Computed outward shift of the neighbours and maximum gap near the Fermi level for oxygen vacancies

For this sheet I ran PBEsol calculations in the unnamed code on 13 oxygen vacancies. The table gives the resulting outward shift of the neighbours and maximum gap near the Fermi level.

\begin{tabular}{lrrrr}
\hline
crystal & crystal structure & defect & mean outward shift of neighbours (Å) & max. gap near the Fermi level (eV) \\
\hline
K2TaNbO6 & P4/mmm & O vacancy (next to 2 Ta), cell of 39 atoms & 0.079 & 1.78 \\
ZrTiPb2O6 & Cm & O vacancy (next to 2 Zr), cell of 29 atoms & 0.101 & 1.69 \\
Ba2ZrSnO6 & P4/mmm & O vacancy (next to 2 Zr), cell of 29 atoms & -0.001 & 2.87 \\
GeO2 & P3\_121 & O vacancy, cell of 26 atoms & -0.277 & 3.14 \\
La2O3 & Ia-3 & O vacancy, cell of 39 atoms & 0.119 & 2.78 \\
W4S3O5 & – & O vacancy (site 4 of 4), sheet, cell of 35 atoms & -0.003 & 0.90 \\
Na4SeSO8 & F222 & O vacancy (4-fold site), cell of 27 atoms & -0.235 & 3.76 \\
LuV4AgO12 & P-1 & O vacancy (site 6 of 6), cell of 35 atoms & 0.167 & 0.85 \\
HfGeO4 & P6\_3mc & O vacancy (site 2 of 2), cell of 35 atoms & -0.338 & 3.76 \\
In2O3 & R3m & O vacancy (site 3 of 3), cell of 34 atoms & 0.153 & 0.22 \\
TaNbO5 & Pm & O vacancy (next to 2 Ta), cell of 27 atoms & 0.071 & 2.09 \\
Li3AsO4 & Pmn2\_1 & O vacancy (site 1 of 3), cell of 31 atoms & -0.210 & 3.43 \\
Zn2CdO3 & P6\_3mc & O vacancy (next to 3 Cd and 1 Zn), cell of 47 atoms & -0.203 & 0.30 \\
\hline
\end{tabular}

The outward shift of the neighbours and the maximum gap near the Fermi level tend to move in opposite directions: where the outward shift of the neighbours is larger, the maximum gap near the Fermi level is mostly smaller. I note an exception in the O vacancy in La2O3 and the O vacancy in Zn2CdO3: the O vacancy in La2O3 has the larger outward shift of the neighbours (0.119 Å, against −0.203 Å for the O vacancy in Zn2CdO3), while its maximum gap near the Fermi level of 2.78 eV is larger than the 0.30 eV of the O vacancy in Zn2CdO3.